# Calculated density, density of states near the Fermi level and volume per atom for crystals of four elements

The table below lists density, density of states near the Fermi level and volume per atom for 11 crystals of four elements, calculated with r2SCAN in VASP. Unlike the other columns, the mean atomic mass is taken from the formula rather than calculated.

```
crystal            density (g/cm³)  DOS within 0.2 eV of the Fermi level (states/eV per atom)  mean atomic mass (u)  volume per atom (Å³)
TiNbMoSi6 (P2)                 5.4                                                       0.31                  45.0                  13.9
Ba2AuSbSe4 (Pmmm)              6.0                                                       0.20                 113.7                  31.7
Ti2CoPtSi4 (Pm)                6.8                                                       0.54                  57.8                  14.2
Zr2NiPtSi4 (Pm)                7.2                                                       0.51                  68.6                  15.9
HfTiTa2Si4 (Pmm2)              9.0                                                       0.44                  87.6                  16.1
HfNb4C2N3 (R3m)                9.2                                                       0.32                  61.6                  11.2
CoPtAsP (Pmm2)                10.2                                                       0.57                  90.0                  14.7
TaNb2CN2 (P3m1)               10.2                                                       0.40                  67.8                  11.1
InCuAu2Sb (P3m1)              11.3                                                       0.33                 138.8                  20.4
HfCoIrSi2 (Cmme)              11.3                                                       0.34                  97.2                  14.3
HfTaWC (P-6m2)                15.1                                                       0.78                 138.8                  15.2
```

Ba2AuSbSe4 has the largest volume per atom here, at 31.7 Å³, and TaNb2CN2 the smallest, at 11.1 Å³. In most pairs of crystals, the one with the higher mean atomic mass also has the larger volume per atom. The tendency does not hold for HfCoIrSi2 and Zr2NiPtSi4. Although HfCoIrSi2 has the higher mean atomic mass, 97.2 u compared with 68.6 u, its volume per atom of 14.3 Å³ is smaller than the 15.9 Å³ of Zr2NiPtSi4. TaNb2CN2 likewise does not follow the pattern when set beside TiNbMoSi6. With 67.8 u against 45.0 u, its mean atomic mass is higher, while its volume per atom is smaller: 11.1 Å³ for TaNb2CN2 and 13.9 Å³ for TiNbMoSi6. The mean volume per atom is 12.1 Å³ for the 3 crystals that contain niobium and 17.8 Å³ for the rest.